Volume per atom and Fermi velocity of crystals that contain tin

This update covers 7 crystals that contain tin, with the volume per atom and Fermi velocity of each calculated with PBEsol in Quantum ESPRESSO 7.5.

\begin{tabular}{lrr}
\hline
crystal & volume per atom (Å³) & mean Fermi velocity (×10⁵ m/s) \\
\hline
Hf2GeSn (R3m) & 21.45 & 2.755 \\
NiCuSn (P3m1) & 15.29 & 5.688 \\
CuPd2Sn (P-6m2) & 17.61 & 6.177 \\
CoCuAgSn (F-43m) & 14.67 & 4.580 \\
NaScSn (half-Heusler) & 24.93 & 4.340 \\
LiIr2Sn (Heusler) & 14.45 & 9.336 \\
Ni2AuSn (F-43m) & 14.54 & 6.037 \\
\hline
\end{tabular}

The volume per atom is largest for NaScSn and smallest for LiIr2Sn, with values of 24.93 Å³ and 14.45 Å³. As a rough rule here, the higher the Fermi velocity, the smaller the volume per atom. The trend does not hold for CuPd2Sn compared with CoCuAgSn. With 6.177 ×10⁵ m/s against 4.580 ×10⁵ m/s, CuPd2Sn has the higher Fermi velocity, but its volume per atom of 17.61 Å³ is larger than that of CoCuAgSn, which is 14.67 Å³.